### Computed maximum zone-centre phonon frequency without LO shift, formation energy and entropy at 298 K for a set of crystals of space group I4_1md

The following table holds results for 6 crystals of space group I4_1md, namely their maximum zone-centre phonon frequency without LO shift, formation energy and entropy at 298 K. These were computed with PBEsol in Quantum ESPRESSO. No calculation is involved in the mean atomic mass, which is obtained from the formula.

| crystal | mean atomic mass (u) | max. phonon at Γ, no LO shift (cm⁻¹) | formation energy (eV/atom) | entropy at 298 K (J/(K·mol of atoms)) |
|---|---|---|---|---|
| TaAs | 127.9 | 257 | -0.59 | 30 |
| LaAlSi | 64.7 | 426 | -0.71 | 29 |
| NbAs | 83.9 | 269 | -0.74 | 27 |
| LaAlGe | 79.5 | 358 | -0.74 | 34 |
| TaP | 106.0 | 410 | -1.03 | 24 |
| NbP | 61.9 | 390 | -1.11 | 21 |

Across most of the table, the crystals with a higher entropy at 298 K are also the ones with a higher formation energy. This does not hold for LaAlGe and LaAlSi. Although LaAlGe has the higher entropy at 298 K of the two (34 J/(K·mol of atoms) against 29 J/(K·mol of atoms)), its formation energy is lower, at -0.74 eV/atom against -0.71 eV/atom. Looking at the entropy at 298 K column, LaAlGe comes out on top with 34 J/(K·mol of atoms) and NbP at the bottom with 21 J/(K·mol of atoms).